The table below lists the volume per atom, bulk modulus, shear modulus and minimum optical phonon frequency of 9 crystals of space group P2_1/m. I calculated all values with PET-MAD-S 1.6 in UPET.

| crystal | volume per atom (Å³) | bulk modulus (GPa) | shear modulus (GPa) | min. optical phonon at Γ (cm⁻¹) |
|---|---|---|---|---|
| Ge2SnN4 | 13.743 | 161 | 59 | 78.77 |
| Ti3PtSi4 | 14.848 | 145 | 59 | 45.05 |
| HfVSi2 | 14.970 | 160 | 103 | 131.28 |
| Ti2SiGe | 15.406 | 130 | 80 | 85.93 |
| PdPtSiGe | 15.673 | 140 | 60 | 62.21 |
| CuAu2Sn | 17.839 | 93 | 15 | 41.86 |
| Hf2SiSn | 19.716 | 115 | 61 | 81.31 |
| CdAg2Sn | 20.090 | 70 | 16 | 41.26 |
| CdSb2 | 28.401 | 38 | 19 | 47.37 |

CdSb2 has the largest volume per atom here (28.401 Å³), while Ge2SnN4 sits at the other end with 13.743 Å³. I see a general tendency for the bulk modulus to be lower when the volume per atom is larger. It is a tendency, not a law. HfVSi2 and Ti3PtSi4 break the pattern. With 14.970 Å³, HfVSi2 has the larger volume per atom (against 14.848 Å³ for Ti3PtSi4), while its bulk modulus of 160 GPa is higher than the 145 GPa of Ti3PtSi4. If I separate the 3 crystals that contain germanium from the others, their mean volume per atom comes to 14.941 Å³, compared with 19.311 Å³.